### Results on maximum shift of a host atom and outward shift of the neighbours for point defects in crystals that contain silicon

Listed here are 13 point defects in crystals that contain silicon with their maximum shift of a host atom and outward shift of the neighbours, each obtained from a Tersoff calculation in LAMMPS.

| crystal | crystal structure | defect | max. shift of a host atom (Å) | mean outward shift of neighbours (Å) |
|---|---|---|---|---|
| Si3Ge | P-4m2 | Ge-on-Si antisite (next to 4 Si), cell of 32 atoms | 0.03 | 0.034 |
| Si9Ge | Cm | Ge-on-Si antisite (site 1 of 9), cell of 30 atoms | 0.04 | 0.035 |
| Si3Ge13 | Cm | Ge vacancy (site 1 of 10), cell of 31 atoms | 0.12 | 0.096 |
| SiGe7 | P-43m | Si vacancy, cell of 31 atoms | 0.15 | 0.146 |
| SiGe5 | R3 | Ge vacancy (site 5 of 6), cell of 23 atoms | 0.15 | 0.139 |
| SiGe | C2/m | Ge vacancy (site 2 of 3), cell of 35 atoms | 0.16 | 0.144 |
| SiGe3 | P-6m2 | Si vacancy, cell of 31 atoms | 0.19 | 0.145 |
| Si15Ge | Amm2 | Si vacancy (site 3 of 8), cell of 31 atoms | 0.21 | 0.174 |
| Si7Ge | P-43m | Si vacancy (next to 1 Ge and 3 Si), cell of 31 atoms | 0.24 | 0.211 |
| SiC | R3m | Si vacancy (site 2 of 5), cell of 69 atoms | 0.37 | 0.372 |
| Si5Ge | C2/m | Si vacancy (site 3 of 5), cell of 23 atoms | 0.81 | 0.172 |
| SiO2 | C222_1 | Si vacancy, cell of 35 atoms | 1.02 | −0.224 |
| Si3Ge7 | Imm2 | Ge vacancy (site 2 of 4), cell of 29 atoms | 2.48 | −0.626 |

As far as this table goes, knowing the maximum shift of a host atom says little about the outward shift of the neighbours. The largest outward shift of the neighbours in the table belongs to the Si vacancy in SiC, at 0.372 Å, and the smallest to the Ge vacancy in Si3Ge7, at −0.626 Å.